### Computed band gaps for crystals that contain barium

I computed the band gaps for 7 crystals that contain barium with RPBE+D3, using VASP 6.6.1, and collect the results in the following table. I did not relax the structures again, as this had been done beforehand with PBEsol. Unlike the other columns, the mean atomic mass comes from the formula and not from any calculation.

| crystal | structure | mean atomic mass (u) | band gap (eV) |
|---|---|---|---|
| BaSi2 | P-3m1 | 64.50 | 0.000 |
| BaPb | Cmcm | 172.26 | 0.000 |
| BaCl2 | Pnma | 69.41 | 5.233 |
| Ba2Cl3F | Pmc2_1 | 66.67 | 5.261 |
| Ba4Cl5F3 | Pm | 65.30 | 5.430 |
| Ba4Cl3F5 | Pm | 62.56 | 5.971 |
| BaF2 | Pnma | 58.44 | 7.332 |

- For BaSi2 the mean atomic mass is 64.50 u, for Ba4Cl5F3 it is 65.30 u, nearly the same value. The band gap, in contrast, is 0.000 eV for BaSi2 and 5.430 eV for Ba4Cl5F3.
- The mean atomic mass and the band gap tend to move in opposite directions: where the mean atomic mass is higher, the band gap is mostly smaller.
- Not every pair follows this. For Ba2Cl3F the mean atomic mass is 66.67 u and for BaSi2 it is 64.50 u, so Ba2Cl3F has the higher mean atomic mass, yet the band gap of Ba2Cl3F, 5.261 eV, is larger than that of BaSi2, 0.000 eV.

I keep in mind that RPBE+D3 usually gives band gaps smaller than those measured.